Using PBEsol as implemented in GPAW 26.7.0, the electron affinity, ionisation energy and minimum direct gap were computed for 11 films that contain phosphorus. The table summarizes these values.

| crystal | crystal structure | film | electron affinity (eV) | ionisation energy (eV) | minimum direct gap (eV) |
|---|---|---|---|---|---|
| Cd2PI(11-20) | R3m | 4.3 Å | 3.47 | 5.70 | 2.474 |
| MgZnPI(11-20) | P3m1 | 8.5 Å | 4.01 | 5.59 | 1.668 |
| BP(110) | zinc blende | 9.6 Å | 5.18 | 5.57 | 1.439 |
| InP(11-20) | wurtzite | 6.2 Å | 4.31 | 5.51 | 1.530 |
| Ga4As3P(010) | Cm | 4.0 Å | 3.71 | 5.35 | 1.780 |
| AlGeP(11-20) | P3m1 | 3.9 Å | 4.23 | 5.32 | 1.151 |
| Al4SbAs2P(010) | Cm | 6.1 Å | 5.15 | 5.30 | 0.146 |
| In3As2P(110) | – | 13 Å, P at the surface | 4.42 | 4.98 | 0.564 |
| ZnPbPF(100) | P4/nmm | 5.9 Å | 4.08 | 4.84 | 0.990 |
| LiZn2AgP2(110) | – | 8 Å, Ag at the surface | 4.07 | 4.45 | 0.387 |
| CaCdGeP2(11-20) | P6_3mc | 4.0 Å | 3.87 | 4.41 | 0.693 |

Among the crystals in the table, Cd2PI(11-20) has the highest ionisation energy, at 5.70 eV, and CaCdGeP2(11-20) the lowest, at 4.41 eV. In general, the minimum direct gap is larger where the ionisation energy is higher, with some exceptions. The comparison of Al4SbAs2P(010) with CaCdGeP2(11-20) runs against this pattern. Although Al4SbAs2P(010) has a higher ionisation energy (5.30 eV versus 4.41 eV), its minimum direct gap of 0.146 eV is smaller than that of CaCdGeP2(11-20) (0.693 eV). A similar ionisation energy does not guarantee a similar minimum direct gap. For AlGeP(11-20) the two values are 5.32 eV and 1.151 eV, and for Al4SbAs2P(010) they are 5.30 eV and 0.146 eV.